This entry collects density and maximum zone-centre phonon frequency without LO shift of 14 crystals that contain vanadium. We calculated everything with PET-OMat-S, using UPET. The mean atomic mass is not a calculated result. It follows directly from the formula.

```
crystal,structure,density (g/cm³),"max. phonon at Γ, no LO shift (cm⁻¹)",mean atomic mass (u)
V2AlC,R3m,4.861,698,35.22
VCr5C4,P-3m1,6.082,654,35.90
HfV2SiO8,I-4,6.054,812,36.37
V8N5,Cmmm,6.021,698,36.74
HfTi2VO8,P-4m2,5.104,692,37.76
Nb3VO8,Cmmm,5.244,705,38.14
NbVCN,Pmm2,6.926,624,42.47
HfVO4,P-4m2,7.741,670,48.90
Nb4VN5,C2/m,7.675,583,49.26
Ti3VW2N6,Amm2,9.279,668,53.86
HfTi2VSi4,Pmm2,5.950,402,54.69
ScVGe2,Pmn2_1,5.936,278,60.29
VMo3N2,C2/m,8.547,645,61.13
VWSi2Ge2,Cmmm,8.489,375,72.70
```

In most cases the crystal with the higher maximum zone-centre phonon frequency without LO shift has the lower mean atomic mass. Not every pair follows it. For Nb3VO8 the maximum zone-centre phonon frequency without LO shift is 705 cm⁻¹ and for VCr5C4 it is 654 cm⁻¹, but the mean atomic mass of Nb3VO8 (38.14 u) is higher than that of VCr5C4 (35.90 u). The maximum zone-centre phonon frequency without LO shift of VCr5C4 (654 cm⁻¹) is almost that of VMo3N2 (645 cm⁻¹), while the mean atomic mass is 35.90 u for VCr5C4 and 61.13 u for VMo3N2. Of all crystals in the table, HfV2SiO8 has the highest maximum zone-centre phonon frequency without LO shift (812 cm⁻¹) and ScVGe2 the lowest maximum zone-centre phonon frequency without LO shift (278 cm⁻¹).